# Table of density of states near the Fermi level and defect formation energy for carbon vacancies in crystals that contain carbon

All 16 carbon vacancies in crystals that contain carbon in the table were calculated in CP2K with PBE, and the density of states near the Fermi level and defect formation energy given are the resulting values.

```
crystal    crystal structure                                                                defect  DOS within 0.4 eV of the Fermi level (states/eV per atom)  defect formation energy (eV)
HfC                   I4/mmm  C vacancy, −0.8% biaxial strain in the (001) plane, cell of 31 atoms                                                        0.2                           1.4
ZrHfAl4C5                R3m                             C vacancy (site 4 of 5), cell of 32 atoms                                                        0.1                           0.5
Hf7TiC4N4               Pmm2                   C vacancy (next to 4 Hf and 2 Ti), cell of 31 atoms                                                        0.3                           2.0
Zr2NbMoC4               C2/m             C vacancy (next to 2 Mo, 1 Nb and 3 Zr), cell of 31 atoms                                                        0.3                          -0.1
NbVC2                   R-3m                                           C vacancy, cell of 27 atoms                                                        0.5                          -0.3
W2C                     Pbcn                                           C vacancy, cell of 23 atoms                                                        0.5                           0.4
TaSiC2                  P3m1                            C vacancy (next to 4 Ta), cell of 31 atoms                                                        0.2                           0.7
TiAlWC                   R3m                                           C vacancy, cell of 27 atoms                                                        0.6                           2.1
Si2GeSnC2               P3m1                            C vacancy (next to 1 Si), cell of 23 atoms                                                        0.2                           0.5
ZrSiC2                Pmc2_1                             C vacancy (4-fold site), cell of 31 atoms                                                        0.2                           1.0
LaC2                  I4/mmm                                           C vacancy, cell of 23 atoms                                                        0.3                           0.9
Ti2AlC              P6_3/mmc                                           C vacancy, cell of 31 atoms                                                        0.5                           3.0
Nb4C3N                  Fmm2                             C vacancy (site 1 of 2), cell of 23 atoms                                                        0.6                           0.9
TaSi4C5                 P3m1                             C vacancy (site 1 of 5), cell of 39 atoms                                                        0.2                           0.8
TiNbCN                P4/mmm                                           C vacancy, cell of 31 atoms                                                        0.4                           0.2
TiVCN                    R3m                                           C vacancy, cell of 27 atoms                                                        0.5                           0.4
```

The defect formation energy is highest for the C vacancy in Ti2AlC and lowest for the C vacancy in NbVC2, at 3.0 eV and -0.3 eV respectively. There is no clear trend linking the density of states near the Fermi level to the defect formation energy in this set. The mean defect formation energy is 1.9 eV for the 3 crystals that contain aluminium and 0.7 eV for all the others.